Using TPSS in Quantum ESPRESSO, we obtained the minimum direct gaps of 8 crystals of two elements. The table shows them. We used structures relaxed with PBEsol. The mean atomic mass is not a calculated result. It follows from the formula.

```json
[
  {"crystal": "CuI (wurtzite)", "minimum direct gap (eV)": 1.534, "mean atomic mass (u)": 95.2},
  {"crystal": "MgS (wurtzite)", "minimum direct gap (eV)": 3.718, "mean atomic mass (u)": 28.2},
  {"crystal": "ZrO2 (fluorite)", "minimum direct gap (eV)": 3.973, "mean atomic mass (u)": 41.1},
  {"crystal": "HfO2 (rutile)", "minimum direct gap (eV)": 4.223, "mean atomic mass (u)": 70.2},
  {"crystal": "Sc2O3 (R-3)", "minimum direct gap (eV)": 4.450, "mean atomic mass (u)": 27.6},
  {"crystal": "LiI (rock salt)", "minimum direct gap (eV)": 4.690, "mean atomic mass (u)": 66.9},
  {"crystal": "BeO (rock salt)", "minimum direct gap (eV)": 8.968, "mean atomic mass (u)": 12.5},
  {"crystal": "LiF (rock salt)", "minimum direct gap (eV)": 9.522, "mean atomic mass (u)": 13.0}
]
```

LiF has the largest minimum direct gap, 9.522 eV. CuI has the smallest minimum direct gap, 1.534 eV. Mean atomic mass and minimum direct gap mostly run in opposite directions. A higher mean atomic mass usually comes with a smaller minimum direct gap. HfO2 and MgS go against this trend. The mean atomic mass of HfO2 is higher (70.2 u against 28.2 u). Yet its minimum direct gap is larger: 4.223 eV against 3.718 eV.